**Computed values of minimum direct gaps, crystals of three elements**

For 10 crystals of three elements, we calculated the minimum direct gaps with AM05+U, using VASP. The results are collected in the following table. All calculations start from structures relaxed beforehand with r2SCAN. Unlike the other columns, the mean atomic mass is simply worked out from the formula.

| crystal | mean atomic mass (u) | minimum direct gap (eV) |
|---|---|---|
| Zn2CdS3 (I-4m2) | 56.56 | 1.801 |
| ScCuS2 (I-42d) | 43.16 | 1.950 |
| TiSnO3 (P2_1/m) | 42.91 | 2.425 |
| PbTiO3 (P2_1/m) | 60.61 | 3.031 |
| BaTiO3 (Amm2) | 46.64 | 3.136 |
| Si2SnO6 (C222) | 30.10 | 3.454 |
| TiSi2O6 (C222) | 22.23 | 4.580 |
| Si2GeO6 (C222) | 24.98 | 4.900 |
| HfSi2O6 (C222) | 36.74 | 5.396 |
| Si2CO6 (C222) | 18.24 | 6.320 |

In most cases, the crystal with the larger minimum direct gap has the lower mean atomic mass. This does not hold for PbTiO3 and ScCuS2. The minimum direct gap of PbTiO3 is larger (3.031 eV against 1.950 eV), but its mean atomic mass of 60.61 u is higher than the 43.16 u of ScCuS2. If you take only the 5 crystals that contain silicon, the mean minimum direct gap is 4.930 eV, compared with 2.469 eV for the rest. Looking at the minimum direct gap column, the values range from 1.801 eV for Zn2CdS3 up to 6.320 eV for Si2CO6.